Calculated density of states near the Fermi level and formation energy are given here for 13 crystals that contain germanium. The method is PBEsol, and the program is VASP. Unlike the other columns, the mean atomic mass follows directly from the formula.

```
crystal       structure  mean atomic mass (u)  DOS within 0.2 eV of the Fermi level (states/eV per atom)  formation energy (eV/atom)
Co2ReGe         Heusler                  94.2                                                      1.758                       0.235
Ti2V2Si3Ge         Pmm2                  44.3                                                      0.649                      -0.442
Ni2Si2Ge         I4/mmm                  49.2                                                      0.468                      -0.174
Al2Ge3             Fmmm                  54.4                                                      0.454                       0.156
CuGe4Te2Se3         R3m                  84.6                                                      0.436                      -0.130
NiPt2RuGe4           Pm                 105.1                                                      0.381                      -0.416
Pd2Pt3Si3Ge2       Cmmm                 102.8                                                      0.361                      -0.278
MgGa2AgGe2         P3m1                  69.5                                                      0.360                       0.050
NiGe2         CdI2 type                  68.0                                                      0.356                      -0.079
MoGe2            I4/mmm                  80.4                                                      0.235                      -0.237
CoPtSiGe         P2_1/m                  88.7                                                      0.212                      -0.587
ZnGeH6              R-3                  18.0                                                      0.122                       0.280
SiGe3Pb2             Cm                 110.1                                                      0.111                       0.257
```

Sorting the table by the density of states near the Fermi level does not bring the mean atomic masses into any clear order. The density of states near the Fermi level ranges from 0.111 states/eV per atom for SiGe3Pb2 to 1.758 states/eV per atom for Co2ReGe.